## On the gap between filled and empty levels and change in volume per atom of tellurium-doped crystals that contain iodine

Calculations with PBEsol in Quantum ESPRESSO 7.5 yield the gap between filled and empty levels and change in volume per atom of 6 tellurium-doped crystals that contain iodine, which the table collects.

| crystal | crystal structure | defect | gap between filled and empty levels (eV) | change in volume (%) |
|---|---|---|---|---|
| K2PtI6 | P4/mnc | Te-doped, cell of 36 atoms | 0.00 | -0.019 |
| AgI | I4/mmm | Te-doped, −0.8% biaxial strain in the (001) plane, cell of 32 atoms | 0.00 | -0.391 |
| KI | CsCl type | Te-doped, cell of 32 atoms | 0.00 | -0.236 |
| CsI3 | Pnma | Te-doped, cell of 32 atoms | 0.20 | 0.356 |
| Cs4IClF2 | P4/m | Te-doped, cell of 32 atoms | 0.35 | 3.966 |
| Cs2IF | P4/mbm | Te-doped, cell of 32 atoms | 0.56 | 0.339 |

Averaged over the 3 crystals that contain caesium, the gap between filled and empty levels is 0.37 eV. Over the remaining crystals it is 0.00 eV. Crystals with a larger gap between filled and empty levels tend to have a larger change in volume per atom as well, though not without exception. Te-doped Cs2IF and Te-doped CsI3 depart from this pattern. The gap between filled and empty levels is larger for Te-doped Cs2IF (0.56 eV) than for Te-doped CsI3 (0.20 eV), yet the change in volume per atom of Te-doped Cs2IF, at 0.339 %, is smaller than the 0.356 % found for Te-doped CsI3.